Crystals of space group Pm that contain oxygen compared by volume per atom, effective hole mass, band gap and effective electron mass

The table below lists the volume per atom, effective hole mass, band gap and effective electron mass of 14 crystals of space group Pm that contain oxygen, calculated with LDA in SIESTA.

| crystal | volume per atom (Å³) | hole mass (mₑ) | band gap (eV) | electron mass (mₑ) |
|---|---|---|---|---|
| MgZn3Cd4O8 | 13.277 | 0.3 | 0.33 | 0.094 |
| MgCdSn2O4 | 15.959 | 1.2 | 0.51 | 0.416 |
| Mg2ZnCdSO3 | 14.512 | 0.5 | 0.71 | 0.221 |
| ZrSi4Sn3S2O14 | 12.337 | 1.1 | 0.87 | 0.371 |
| Mg2Zn4Ga3InO12 | 11.302 | 0.9 | 1.07 | 0.216 |
| MgZn2GaInO6 | 11.602 | 0.9 | 1.07 | 0.211 |
| Mg2ZnCdS3O | 19.238 | 0.6 | 1.19 | 0.205 |
| Mg2ZnCdS2O2 | 16.491 | 0.6 | 1.20 | 0.203 |
| TaV2SbO10 | 12.674 | 2.0 | 1.28 | 2.015 |
| Zr3Si4SnS2O14 | 12.097 | 1.4 | 1.47 | 0.773 |
| Mg2ZnCdO4 | 12.568 | 1.0 | 1.48 | 0.248 |
| MgZn3O4 | 11.519 | 0.7 | 1.51 | 0.221 |
| K8SiSn3O12 | 15.744 | 3.4 | 2.37 | 0.446 |
| Zr2HfTiO8 | 19.363 | 2.4 | 3.36 | 1.032 |

At the top of the effective electron mass range sits TaV2SbO10 with 2.015 mₑ. At the bottom is MgZn3Cd4O8 with 0.094 mₑ. As a general tendency, a larger effective hole mass goes with a larger effective electron mass in this table.

Against the tendency, MgZn2GaInO6 shows a larger effective hole mass than Mg2ZnCdSO3 (0.9 mₑ vs. 0.5 mₑ), while its effective electron mass is smaller (0.211 mₑ vs. 0.221 mₑ). The same break in the pattern appears for K8SiSn3O12 and TaV2SbO10. K8SiSn3O12's effective hole mass is larger, at 3.4 mₑ against 2.0 mₑ, whereas K8SiSn3O12's effective electron mass is smaller, at 0.446 mₑ against 2.015 mₑ. For the 9 entries that contain magnesium, the mean effective electron mass comes to 0.226 mₑ. For the rest it is 0.927 mₑ.